### Calculated minimum direct gaps across crystals of three elements

For 11 crystals of three elements, the minimum direct gaps listed here were calculated with PBE, using FLEUR. The crystal structures had been relaxed with PBEsol before these calculations. Mean atomic masses are taken from the formula rather than from the calculations.

| crystal | minimum direct gap (eV) | mean atomic mass (u) |
|---|---|---|
| NaLi4F5 (I4/mmm) | 8.0 | 15 |
| Na3LiBr4 (P-43m) | 4.3 | 49 |
| BaZrO3 (cubic perovskite) | 3.4 | 55 |
| CaTiO3 (R3m) | 3.0 | 27 |
| TaAgO3 (cubic perovskite) | 2.3 | 67 |
| LiNbCl6 (R-3) | 2.2 | 39 |
| Na2TiCl6 (Fm-3m) | 2.0 | 34 |
| YInN2 (Cm) | 1.4 | 58 |
| Al2GaSb3 (Imm2) | 0.9 | 81 |
| AgAuO (Cmme) | 0.6 | 107 |
| Pb3Se2S (P-3m1) | 0.3 | 135 |

A larger minimum direct gap is, for the most part, accompanied by a lower mean atomic mass. For BaZrO3, the minimum direct gap of 3.4 eV exceeds the 2.0 eV of Na2TiCl6, yet its mean atomic mass is higher, 55 u against 34 u, contrary to the trend.

Another counterexample involves Na3LiBr4 and CaTiO3. The minimum direct gap of Na3LiBr4 is larger, at 4.3 eV against 3.0 eV for CaTiO3, whereas its mean atomic mass, 49 u, is higher than that of CaTiO3, 27 u. Between Pb3Se2S and NaLi4F5 lies the full spread in minimum direct gap, from 0.3 eV to 8.0 eV.